For 10 point defects in crystals that contain germanium, the distance to the site's neighbours and change in volume per atom were calculated with MACE at the MACE-MPA-0 level. The results are given in the table.

```
crystal      crystal structure                      defect  mean distance to neighbours (Å)  change in volume (%)
Si2GeN4                   Imma                     6.25% C                           1.8971                   1.0
NiPdSiGe                  Pmm2                    12.5% Cu                           2.6706                   0.4
MgGeO3                     R-3  Au-doped, cell of 40 atoms                           2.2955                   2.5
SiGe6C                    P3m1   P-doped, cell of 32 atoms                           2.3626                  -1.3
Si3Ge2C                     Cm                     16.7% B                           2.0324                   0.6
Ta6SiGe                   Pm-3  As-doped, cell of 32 atoms                           2.8943                   1.0
BaScGeH                  P-6m2  La-doped, cell of 32 atoms                           2.5262                  -2.8
ZnGeAs2                  I-42d  Nb-doped, cell of 40 atoms                           2.5044                   0.7
Ni7PdSi4Ge4                 Pm                    12.5% Pb                           2.6807                   2.4
Ge                     diamond  Zn-doped, cell of 54 atoms                           2.4284                  -0.1
```

The change in volume per atom ranges from -2.8 % for La-doped BaScGeH to 2.5 % for Au-doped MgGeO3. For the crystals listed, the change in volume per atom does not follow the distance to the site's neighbours in any evident way. Although La-doped BaScGeH and Nb-doped ZnGeAs2 have almost equal distances to the site's neighbours (2.5262 Å and 2.5044 Å), a clear difference in the change in volume per atom is found, with -2.8 % against 0.7 %.